Calculated volume per atom, elastic constant C12, Debye temperature and formation energy of crystals that contain aluminium

This table holds 11 crystals that contain aluminium. For each one it gives the volume per atom, elastic constant C12, Debye temperature and formation energy, as calculated with r2SCAN in VASP.

| crystal | structure | volume per atom (Å³) | C12 (GPa) | elastic Debye temperature (K) | formation energy (eV/atom) |
|---|---|---|---|---|---|
| AlHgSbSe | R3m | 29.44 | 32.05 | 211.67 | −0.3456 |
| AlCuTe2 | I-42d | 27.38 | 43.43 | 251.85 | −0.4307 |
| AlCuHg2Se4 | I-4 | 25.27 | 51.57 | 201.69 | −0.5029 |
| AlInP2 | P3m1 | 22.97 | 54.28 | 390.38 | −0.5210 |
| AlCd2AgSe4 | I-42m | 26.70 | 48.42 | 200.09 | −0.7485 |
| Al4GaIr5 | P4/mmm | 13.52 | 205.61 | 385.26 | −0.9379 |
| Al2Pt | antifluorite | 17.12 | 118.43 | 306.71 | −0.9783 |
| AlPt | P2_13 | 14.51 | 146.55 | 351.70 | −1.1233 |
| AlBN2 | P3m1 | 8.22 | 176.59 | 1089.76 | −1.1510 |
| YScAlN3 | P3m1 | 11.42 | 137.00 | 731.84 | −1.7302 |
| Sr2NbAlO6 | Fm-3m | 11.82 | 117.62 | 669.97 | −3.3487 |

As a rule, the volume per atom is smaller where the elastic constant C12 is higher. The rule does not always hold. Among the departures from this tendency is Al4GaIr5. Its elastic constant C12 of 205.61 GPa exceeds the 137.00 GPa of YScAlN3, whereas its volume per atom (13.52 Å³) is larger than the 11.42 Å³ found for YScAlN3. The elastic constant C12 averages 44.01 GPa over the 3 crystals that contain selenium. Over the other crystals it averages 124.94 GPa.